### Minimum direct gaps of crystals that contain titanium

Let us work through a set of 6 crystals that contain titanium. Their minimum direct gaps were calculated with the unnamed plane-wave code at the HSE06+D3(BJ)-ATM level and are listed below. Keep in mind that the geometries come from an earlier relaxation with r2SCAN. The mean atomic mass needs no calculation of the electronic structure. The formula is enough to give it.

```
crystal            structure  mean atomic mass (u)  minimum direct gap (eV)
KTi2BiO6               Fm-3m                  44.0                     3.26
Ba3ZrTi2O9              Amm2                  49.5                     3.77
CaTiO3      cubic perovskite                  27.2                     3.90
CaTiO3                  Amm2                  27.2                     4.45
CaTiO3                  P4mm                  27.2                     4.49
CaTiO3                   R3m                  27.2                     4.56
```

If we sort by minimum direct gap, CaTiO3 (R3m) comes out on top with 4.56 eV and KTi2BiO6 ends up last with 3.26 eV. In most rows, the mean atomic mass is lower when the minimum direct gap is larger. This is a tendency rather than a strict rule. A departure from this is found for Ba3ZrTi2O9 and KTi2BiO6. Although the minimum direct gap of Ba3ZrTi2O9 is larger (3.77 eV versus 3.26 eV), its mean atomic mass is higher (49.5 u versus 44.0 u).